Crystals of space group R3m: formation energy and elastic constant C11

The table lists the formation energy and elastic constant C11 of 11 crystals of space group R3m, all calculated with PET-MAD-S 1.6 in UPET.

```
crystal     formation energy (eV/atom)  C11 (GPa)
TiNb4C2N3                        -1.11     377.01
AlGa4As2P3                       -0.52     140.35
Ge9C                              0.27     134.38
MgZn3HgS5                        -0.97      98.61
ZnSnSbAs                         -0.15      91.86
Zn3Hg2SeS4                       -0.64      88.52
Al2InBSb4                         0.06      87.25
MgHgS2                           -0.94      82.80
In4Sb2AsP                        -0.26      82.79
Pb5Te2Se2S                       -0.61      74.03
LiPTe2                           -0.23      23.24
```

At the top of the range in formation energy stands Ge9C with 0.27 eV/atom. At the bottom stands TiNb4C2N3 with -1.11 eV/atom. Knowing the formation energy of a crystal here tells little about its elastic constant C11. The 3 crystals that contain mercury have a mean formation energy of -0.85 eV/atom, the others one of -0.32 eV/atom.